A table of elastic constant C12, Debye temperature, shear modulus and elastic constant C13 for crystals that contain arsenic

What follows is a table of 18 crystals that contain arsenic together with their elastic constant C12, Debye temperature, shear modulus and elastic constant C13. The values are not measured but calculated, using MACE-MPA-0+D3(BJ) as implemented in MACE.

```
crystal      structure  C12 (GPa)  elastic Debye temperature (K)  shear modulus (GPa)  C13 (GPa)
CsCdAs3O6           R3       17.5                         151.25                  6.4      15.25
AgBiAsI            R3m       29.7                         116.45                  8.5      31.63
GaIn3Bi2As2      P-4m2       30.2                         164.61                 15.5      44.95
BiAsTe2           P3m1       30.8                         157.56                 16.0      37.89
Ga2In2Sb3As        R3m       36.1                         209.95                 21.4      30.55
Y4As2S3          P-6m2       65.5                         277.31                 26.2      41.86
In4As2PN           I-4       63.7                         249.19                 26.2      63.49
AlIn2AsP2         P3m1       54.8                         297.38                 29.8      44.00
Zn4Si3GeAs8        P-4       64.9                         296.85                 29.9      64.23
Ga4SbAs2P         P3m1       47.1                         295.34                 33.2      41.45
Al4SbAs2P         P3m1       62.1                         352.67                 33.3      55.86
Al4SbAsP2          R3m       62.5                         377.04                 34.4      55.84
Al4GaAs5           I-4       62.5                         349.29                 35.5      72.47
AlGa4As5         I-4m2       34.9                         317.82                 36.4      61.28
Ga4SbAsP2        P-42m       55.5                         327.37                 38.4      57.04
Ga3AsP2          I-4m2       38.5                         362.20                 41.3      64.25
LaIn2AsO6        P-3m1      114.3                         356.26                 41.5      85.70
Be2SiGeAs4         I-4       69.0                         383.49                 43.3      69.03
```

The Debye temperature broadly follows the shear modulus, so that crystals whose shear modulus is higher tend to have a Debye temperature that is higher too. A departure from this tendency is seen for AlGa4As5 and Al4SbAs2P. Of the two, AlGa4As5 has the higher shear modulus, 36.4 GPa compared with 33.3 GPa, whereas its Debye temperature, 317.82 K, is lower than the 352.67 K of Al4SbAs2P.

The shear moduli range from 6.4 GPa for CsCdAs3O6 up to 43.3 GPa for Be2SiGeAs4. A mean shear modulus of 13.3 GPa is found for the 3 crystals that contain bismuth, and of 31.8 GPa for the rest.